# Worked example: substitution energy and density of states near the Fermi level of molybdenum-doped crystals

Here we look at 14 molybdenum-doped crystals. For each one, the substitution energy and density of states near the Fermi level were calculated with PBEsol, using Quantum ESPRESSO.

```
crystal    crystal structure                                                               defect  substitution energy (eV)  DOS within 0.4 eV of the Fermi level (states/eV per atom)
TaSi2                 P6_422                                           Mo-doped, cell of 27 atoms                     0.121                                                       0.30
Ta2NbN3                   P3                                           Mo-doped, cell of 36 atoms                     1.600                                                       0.17
W                        bcc                                           Mo-doped, cell of 32 atoms                    -0.018                                                       0.47
TiB2                  P6/mmm                                           Mo-doped, cell of 24 atoms                     1.884                                                       0.21
ZrTaB4                P6/mmm                                           Mo-doped, cell of 24 atoms                     2.408                                                       0.28
HfTi2CN2               P-3m1                                           Mo-doped, cell of 24 atoms                     2.174                                                       0.31
TiWCS                  P-6m2                                           Mo-doped, cell of 32 atoms                    -0.530                                                       0.44
NbC                   I4/mmm  Mo-doped, −0.8% biaxial strain in the (001) plane, cell of 32 atoms                     1.295                                                       0.36
V                        bcc                                           Mo-doped, cell of 32 atoms                    -0.341                                                       1.54
HfAl3                 I4/mmm                                           Mo-doped, cell of 32 atoms                     1.139                                                       0.33
IrRu                      Cm                                           Mo-doped, cell of 30 atoms                    -1.020                                                       0.89
Ta2RuW                P4/mmm                                           Mo-doped, cell of 32 atoms                     0.885                                                       0.57
ZrHfN2                 P-3m1                                           Mo-doped, cell of 32 atoms                     3.049                                                       0.30
Zr2Hf2C3N               R-3m                                           Mo-doped, cell of 32 atoms                     2.877                                                       0.24
```

The density of states near the Fermi level ranges from 0.17 states/eV per atom for Mo-doped Ta2NbN3 up to 1.54 states/eV per atom for Mo-doped V. Broadly speaking, where the density of states near the Fermi level is higher, the substitution energy is lower. Not every pair follows this. The substitution energy of Mo-doped ZrHfN2 (3.049 eV) is higher than that of Mo-doped Ta2NbN3 (1.600 eV), even though Mo-doped ZrHfN2 has a higher density of states near the Fermi level, 0.30 states/eV per atom against 0.17 states/eV per atom. The defects are neutral, and their energies are for atoms exchanged with the pure elements.